Formation energy and mean nearest-neighbour distance of crystals of space group Pm

Calculated values of the formation energy and mean nearest-neighbour distance for 14 crystals of space group Pm are collected in the table. The calculations used PET-OMat-S in UPET 0.3.1. The mean atomic mass is not a result of the calculations. It follows directly from the formula.

| crystal | formation energy (eV/atom) | mean nearest-neighbour distance (Å) | mean atomic mass (u) |
|---|---|---|---|
| Si5GeP2N6 | −0.599 | 1.82 | 26 |
| ScGa3N4 | −0.766 | 1.98 | 39 |
| Be2Ge2AsP3 | −0.198 | 2.24 | 41 |
| VCo4Ni3Si4 | −0.450 | 2.33 | 48 |
| Ge3SnC4 | 0.584 | 1.81 | 48 |
| TiCo2PtSi4 | −0.490 | 2.35 | 59 |
| NiPtSi2 | −0.562 | 2.37 | 77 |
| Ni2PdPtSi2Ge2 | −0.421 | 2.37 | 78 |
| Ga3In3SbAs5 | −0.227 | 2.57 | 87 |
| Mg4Cd4Te5Se3 | −0.756 | 2.71 | 89 |
| CoPd4PtSiGe2 | −0.420 | 2.45 | 95 |
| Zn4Cd4Te5Se3 | −0.523 | 2.62 | 99 |
| HfTa3Si4 | −0.533 | 2.54 | 104 |
| LiPd3Pt6 | −0.178 | 2.73 | 150 |

For the formation energy, the extremes are Ge3SnC4 at 0.584 eV/atom and ScGa3N4 at −0.766 eV/atom. For these crystals, the formation energy does not follow the mean atomic mass in any clear way.